Calculated ionisation energy, mean nearest-neighbour distance, surface energy and band gap of films that contain antimony

The values below are calculated, not measured. They give the ionisation energy, mean nearest-neighbour distance, surface energy and band gap of 19 films that contain antimony, from PBE runs in the unnamed plane-wave code.

```
crystal            crystal structure    film  ionisation energy (eV)  mean nearest-neighbour distance (Å)  surface energy (J/m²)  band gap (eV)
Li2TaSbO6(11-20)                 R-3   7.8 Å                   7.156                               1.9249                  1.292            2.1
CaSb2O6(11-20)                 P-31m   8.0 Å                   7.115                               2.0061                  1.203            1.7
KSbO3(11-20)                     R-3  11.0 Å                   6.273                               2.1181                  0.540            2.3
Al6SbAs3P2(010)                   Cm  12.1 Å                   5.249                               2.4148                  0.643            1.4
Ga4SbAsP2(11-20)                 R3m   6.1 Å                   5.050                               2.4232                  0.561            0.3
AlIn4Sb3N2(11-20)                R3m   4.1 Å                   4.970                               2.3432                  0.126            1.1
AlInSbAs(11-20)                 P3m1  10.8 Å                   4.955                               2.5684                  0.427            0.8
GaInSb2(11-20)                  P3m1   6.8 Å                   4.887                               2.7265                  0.331            0.6
Ga2SbP(11-20)                    R3m   8.3 Å                   4.859                               2.4478                  0.422            0.9
AlBSb2(11-20)                    R3m   8.1 Å                   4.727                               2.3755                  0.428            0.4
GaIn2Sb2As(010)                   Cm   9.0 Å                   4.698                               2.6190                  0.384            0.8
AlGaIn2Sb4(010)                   Cm   6.8 Å                   4.679                               2.7378                  0.425            0.2
Ge2BiSbTe5(010)                   Cm  12.3 Å                   4.602                               2.8229                  0.106            0.6
AlGaIn3Sb3N2(010)                 Cm   6.0 Å                   4.601                               2.2351                  0.324            0.3
In3Sb2As(010)                   Imm2  13.8 Å                   4.577                               2.7434                  0.350            0.2
GaSb(110)                zinc blende   8.8 Å                   4.533                               2.6774                  0.442            0.5
Ga3InSb4(11-20)                  R3m  11.2 Å                   4.511                               2.7007                  0.380            0.5
CaZn2Sb2(10-11)                P-3m1  10.4 Å                   4.046                               2.7561                  0.278            0.4
Li4CuAgSb2(11-20)                R3m   9.2 Å                   3.497                               2.6644                  0.447            0.3
```

In most cases, a crystal with a larger band gap also has a higher ionisation energy. This is a tendency, not a law. Ga4SbAsP2(11-20) and Ge2BiSbTe5(010) are a counterexample. With 0.6 eV against 0.3 eV, Ge2BiSbTe5(010) has the larger band gap. But its ionisation energy is lower: 4.602 eV, against 5.050 eV for Ga4SbAsP2(11-20). Li2TaSbO6(11-20) has the highest ionisation energy in the table, 7.156 eV. Li4CuAgSb2(11-20) has the lowest, 3.497 eV. The ionisation energy averages 6.848 eV over the 3 crystals that contain oxygen. Over the other crystals it averages 4.653 eV.